## Substitution energy and change in volume per atom for a set of oxygen-doped crystals

Using VASP with PBEsol, I obtained substitution energy and change in volume per atom for 11 oxygen-doped crystals. These are listed in the table.

| crystal | crystal structure | defect | substitution energy (eV) | change in volume (%) |
|---|---|---|---|---|
| WB2 | P6_3/mmc | O-doped, cell of 48 atoms | 3.9 | 1.0 |
| ZrMoN2 | P-6m2 | O-doped, cell of 36 atoms | -1.2 | 0.9 |
| Hf3Ge3N8 | R3 | O-doped, cell of 28 atoms | -1.4 | 2.0 |
| CaGaN | P4/nmm | O-doped, cell of 24 atoms | -3.5 | -0.7 |
| YSc3AlN5 | Cm | O-doped, cell of 30 atoms | -3.2 | -0.5 |
| ZrCdN2 | R-3m | O-doped, cell of 28 atoms | -2.1 | 0.5 |
| Ta5NbN6 | Pmm2 | O-doped, cell of 24 atoms | -0.4 | 0.2 |
| NbC | rock salt | O-doped, cell of 32 atoms | -3.1 | 0.3 |
| LaBN2 | P-1 | O-doped, cell of 24 atoms | -2.2 | -0.2 |
| Ta2C | CdI2 type | O-doped, cell of 27 atoms | -1.5 | -0.3 |
| Mg3VN3 | Cmcm | O-doped, cell of 28 atoms | -2.4 | -0.1 |

I find the largest change in volume per atom for O-doped Hf3Ge3N8 (2.0 %) and the smallest for O-doped CaGaN (-0.7 %). As a rule, the change in volume per atom is larger where the substitution energy is higher, though not in every case. O-doped Ta2C and O-doped NbC are an exception. O-doped Ta2C has the higher substitution energy (-1.5 eV against -3.1 eV). Yet its change in volume per atom is smaller, at -0.3 % against 0.3 %. The defects are neutral, and their energies are for atoms exchanged with the pure elements.